The table gives calculated elastic constant C11 and Poisson's ratio for 11 crystals that contain germanium. The calculations were done in MACE at the MACE-MPA-0 level.

```
crystal              C11 (GPa)  Poisson's ratio
KLaGeO4 (P4/nmm)        180.78             0.27
TiTaGe (I4/mmm)         170.02             0.37
Si3Ge (R-3m)            151.24             0.26
TiTaGe2 (P4/mmm)        230.78             0.32
Mn3Fe3GeSn (P-6m2)      168.38             0.27
GeO2 (rutile)           275.32             0.24
MgGeSeC (R3m)           110.26             0.39
Ge3SnTeSe3 (P4/mmm)     141.10             0.28
ZrTiGe (I4/mmm)         148.06             0.29
InCuGeSnO6 (R3)         265.25             0.33
ZnCuGe2O6 (R3)          323.73             0.32
```

Knowing the elastic constant C11 of a crystal in this table does not tell us much about its Poisson's ratio.

It is worth remembering that some of these crystals exist only on paper, and calculations of this kind do not show which ones can be made.